Calculated distance to the site's neighbours and density of states near the Fermi level for point defects in crystals that contain tungsten

Below are 7 point defects in crystals that contain tungsten. For each one, the table shows the distance to the site's neighbours and density of states near the Fermi level that come out of our PBEsol calculations in the unnamed plane-wave code.

```
crystal,crystal structure,defect,mean distance to neighbours (Å),DOS within 0.4 eV of the Fermi level (states/eV per atom)
Ta2NbW5,P2/m,12.5% Hf,2.8058,0.6
WMo,CsCl type,25% Pb,2.7660,0.9
W,bcc,"Re-doped, cell of 32 atoms",2.7261,0.6
WMoSi2Ge2,Amm2,"Zr-doped, cell of 36 atoms",2.7068,0.3
WSi2,I4/mmm,"Mo-doped, cell of 27 atoms",2.6442,0.4
W2N3,–,"S-doped, sheet, cell of 35 atoms",2.4065,0.3
WP2,Cmc2_1,"Se-doped, cell of 36 atoms",2.2676,0.2
```

When the density of states near the Fermi level goes up, the distance to the site's neighbours mostly goes up with it. Compare WMo with 25% Pb with Ta2NbW5 with 12.5% Hf. With 0.9 states/eV per atom against 0.6 states/eV per atom, WMo with 25% Pb has the higher density of states near the Fermi level, yet its distance to the site's neighbours of 2.7660 Å comes out smaller than the 2.8058 Å we find for Ta2NbW5 with 12.5% Hf. WMo with 25% Pb has the highest density of states near the Fermi level in the table, 0.9 states/eV per atom, and Se-doped WP2 has the lowest, 0.2 states/eV per atom.